Calculated values of outward shift of the neighbours and maximum shift of a host atom are reported here for 15 point defects in crystals that contain sulfur. They were obtained with the unnamed plane-wave code at the LDA level.

```
crystal      crystal structure                                               defect  mean outward shift of neighbours (Å)  max. shift of a host atom (Å)
Hg8Te2Se3S3               P3m1     Se-on-S antisite (site 1 of 3), cell of 48 atoms                                 0.090                           0.14
Cr2S3                      R-3           Cr vacancy (site 2 of 3), cell of 29 atoms                                -0.025                           0.08
TaNbTe2S2                P-6m2                         Te vacancy, cell of 23 atoms                                -0.192                           0.24
In4SeS5                     C2     Se-on-S antisite (site 3 of 3), cell of 40 atoms                                 0.069                           0.11
TiSnS4                     I-4                         Sn vacancy, cell of 29 atoms                                -0.893                           1.24
InPS4                      I-4                          S vacancy, cell of 29 atoms                                -0.257                           0.66
CaSeS                       Cc                          S vacancy, cell of 23 atoms                                -0.638                           0.66
GeSnSeS3                  C2/m  S vacancy (next to 2 Ge and 1 Sn), cell of 23 atoms                                 0.097                           0.74
Cd2HgSeS2                   Cm  S vacancy (next to 3 Cd and 1 Hg), cell of 35 atoms                                -0.346                           1.22
PbS                          –                  Pb vacancy, sheet, cell of 35 atoms                                 0.097                           0.36
MgCdS2                    P3m1  S vacancy (next to 1 Cd and 3 Mg), cell of 35 atoms                                -0.250                           0.82
Cd7Te2S5                   R3m            S vacancy (site 2 of 5), cell of 41 atoms                                -0.382                           0.99
In2SiS                     R3m                          S vacancy, cell of 27 atoms                                -0.544                           1.20
SnPbSeS                      –           Pb-on-Se antisite, sheet, cell of 36 atoms                                -0.084                           0.38
ReMoS4                       –                  Re vacancy, sheet, cell of 35 atoms                                -0.003                           0.19
```

The Sn vacancy in TiSnS4 (1.24 Å) and the S vacancy in Cd2HgSeS2 (1.22 Å) differ little in maximum shift of a host atom. Their outward shifts of the neighbours, -0.893 Å and -0.346 Å, are however clearly distinct. The maximum shift of a host atom and the outward shift of the neighbours are inversely correlated in this set: a larger maximum shift of a host atom is mostly accompanied by a smaller outward shift of the neighbours. The trend does not hold for the S vacancy in GeSnSeS3 and the Te vacancy in TaNbTe2S2. The maximum shift of a host atom is larger for the S vacancy in GeSnSeS3 (0.74 Å) than for the Te vacancy in TaNbTe2S2 (0.24 Å), but the outward shift of the neighbours of the S vacancy in GeSnSeS3, 0.097 Å, is larger than the -0.192 Å of the Te vacancy in TaNbTe2S2.